A table of effective electron mass, mean nearest-neighbour distance, formation energy and effective hole mass for crystals that contain hafnium

This table gathers calculated values of effective electron mass, mean nearest-neighbour distance, formation energy and effective hole mass for 9 crystals that contain hafnium. The calculations used PBE and were run in VASP 6.6.1.

```
crystal	structure	electron mass (mₑ)	mean nearest-neighbour distance (Å)	formation energy (eV/atom)	hole mass (mₑ)
ZrHf3S8	Pmm2	0.498	2.531	-1.3082	0.4
Li2HfWSe6	R3	0.832	2.520	-0.7239	0.9
ZrHfGe2S8	P2	0.422	2.334	-0.7402	1.9
K2Li2HfTiN4	I-42m	0.727	2.175	-0.8924	1.0
Sc4ZrHfO10	Amm2	2.282	2.053	-3.5487	1.6
HfGeSn2O8	Immm	0.249	1.996	-2.0613	1.7
Hf2SiSnO8	Imm2	0.467	1.930	-2.7457	2.0
HfSiSn2O8	Immm	0.286	1.928	-2.2578	1.7
MgHfZnSiO6	R3	0.406	1.891	-2.6175	1.5
```

Li2HfWSe6 shows the highest formation energy in the table, at −0.7239 eV/atom, while Sc4ZrHfO10 shows the lowest, at −3.5487 eV/atom. Crystals with a higher formation energy tend to have a larger mean nearest-neighbour distance as well.

Compare HfSiSn2O8 and Sc4ZrHfO10: the formation energy is higher for HfSiSn2O8 (−2.2578 eV/atom against −3.5487 eV/atom), while the mean nearest-neighbour distance of HfSiSn2O8 is smaller (1.928 Å against 2.053 Å). Another counterexample comes from ZrHfGe2S8 and ZrHf3S8. Although ZrHfGe2S8 shows the higher formation energy of the two, at −0.7402 eV/atom against −1.3082 eV/atom, its mean nearest-neighbour distance is smaller, with 2.334 Å for ZrHfGe2S8 and 2.531 Å for ZrHf3S8. These results do not tell us if every crystal listed can be made. Some exist only on paper.